**Computed substitution energy and maximum gap near the Fermi level of antimony-doped crystals**

Given below: substitution energy and maximum gap near the Fermi level of 17 antimony-doped crystals. All values were calculated with r2SCAN, using VASP 6.6.1.

<table>
<tr><th>crystal</th><th>crystal structure</th><th>defect</th><th>substitution energy (eV)</th><th>max. gap near the Fermi level (eV)</th></tr>
<tr><td>ScN</td><td>P6_3/mmc</td><td>Sb-doped, cell of 32 atoms</td><td>7.845</td><td>0.335</td></tr>
<tr><td>GaAs</td><td>zinc blende</td><td>Sb-doped, cell of 32 atoms</td><td>2.765</td><td>0.388</td></tr>
<tr><td>HfTiSe4</td><td>–</td><td>Sb-doped, sheet, cell of 36 atoms</td><td>4.359</td><td>0.419</td></tr>
<tr><td>Si2Ge3Sn</td><td>Cm</td><td>Sb-doped, cell of 36 atoms</td><td>0.965</td><td>0.424</td></tr>
<tr><td>Si7Ge</td><td>P-43m</td><td>Sb-doped, cell of 32 atoms</td><td>1.084</td><td>0.426</td></tr>
<tr><td>Ba4Se3S5</td><td>P1</td><td>Sb-doped, cell of 36 atoms</td><td>1.827</td><td>0.557</td></tr>
<tr><td>Cd2SeS</td><td>P-4m2</td><td>Sb-doped, cell of 32 atoms</td><td>2.649</td><td>0.785</td></tr>
<tr><td>Cd4Te3Se</td><td>Pmm2</td><td>Sb-doped, cell of 32 atoms</td><td>2.104</td><td>0.841</td></tr>
<tr><td>MnBi2Se4</td><td>C2/m</td><td>Sb-doped, cell of 28 atoms</td><td>0.319</td><td>0.961</td></tr>
<tr><td>ZnHgS2</td><td>R3m</td><td>Sb-doped, cell of 28 atoms</td><td>3.002</td><td>0.996</td></tr>
<tr><td>ZnCu2SiS4</td><td>Pmn2_1</td><td>Sb-doped, cell of 32 atoms</td><td>2.654</td><td>1.101</td></tr>
<tr><td>ZnSiP2</td><td>I-42d</td><td>Sb-doped, cell of 32 atoms</td><td>2.424</td><td>1.125</td></tr>
<tr><td>InTe</td><td>–</td><td>Sb-doped, sheet, cell of 36 atoms</td><td>1.512</td><td>1.186</td></tr>
<tr><td>Ga2Se3</td><td>I4_1md</td><td>Sb-doped, cell of 40 atoms</td><td>2.066</td><td>1.425</td></tr>
<tr><td>Si3GeO8</td><td>C2</td><td>Sb-doped, cell of 48 atoms</td><td>6.774</td><td>2.307</td></tr>
<tr><td>MgCN2</td><td>R-3m</td><td>Sb-doped, cell of 64 atoms</td><td>6.713</td><td>2.328</td></tr>
<tr><td>LiAsF6</td><td>R-3</td><td>Sb-doped, cell of 32 atoms</td><td>-1.397</td><td>6.262</td></tr>
</table>

No clear link between maximum gap near the Fermi level and substitution energy is visible here. Maximum gap near the Fermi level: maximum 6.262 eV (Sb-doped LiAsF6), minimum 0.335 eV (Sb-doped ScN).